Substitution energy, distance to the site's neighbours and change in volume per atom of gallium-doped crystals, calculated values

Calculations with SevenNet-0 in SevenNet supply the substitution energy, distance to the site's neighbours and change in volume per atom of the 11 gallium-doped crystals shown below.

| crystal | crystal structure | defect | substitution energy (eV) | mean distance to neighbours (Å) | change in volume (%) |
|---|---|---|---|---|---|
| MgCuO2 | P2_1/m | Ga-doped, cell of 32 atoms | -2.6 | 1.96 | 0.12 |
| CdO | rock salt | Ga-doped, cell of 32 atoms | -1.1 | 2.09 | -1.76 |
| Li9Al4 | C2/m | Ga-doped, cell of 26 atoms | -0.4 | 2.92 | -0.52 |
| Si7Ge | P-43m | Ga-doped, cell of 32 atoms | 0.1 | 2.43 | 0.18 |
| SiGe | R3m | Ga-doped, +0.5% biaxial strain in the (0001) plane, cell of 32 atoms | 0.1 | 2.43 | 0.27 |
| Si2Ge | P-3m1 | Ga-doped, +1% biaxial strain in the (0001) plane, cell of 24 atoms | 0.2 | 2.42 | 0.01 |
| ZnCdTeSe | R3m | Ga-doped, cell of 28 atoms | 0.2 | 2.56 | -1.21 |
| Ta5Si3 | I4/mcm | Ga-doped, cell of 32 atoms | 0.8 | 2.80 | 0.35 |
| Hf3Si2 | P4/mbm | Ga-doped, cell of 30 atoms | 0.9 | 2.77 | 0.54 |
| Si3N4 | Fd-3m | Ga-doped, cell of 28 atoms | 2.4 | 1.91 | 2.30 |
| C | diamond | Ga-doped, +0.5% biaxial strain in the (111) plane, cell of 32 atoms | 5.0 | 1.88 | 1.81 |

Taken as a whole, the table shows a higher substitution energy for crystals whose change in volume per atom is larger. An exception is found in Ga-doped MgCuO2 and Ga-doped ZnCdTeSe. The change in volume per atom of Ga-doped MgCuO2 is larger (0.12 % against -1.21 %), but its substitution energy, at -2.6 eV, is lower than that of Ga-doped ZnCdTeSe, at 0.2 eV.

Only neutral defects are treated, and the pure elements serve as the reservoirs with which atoms are exchanged.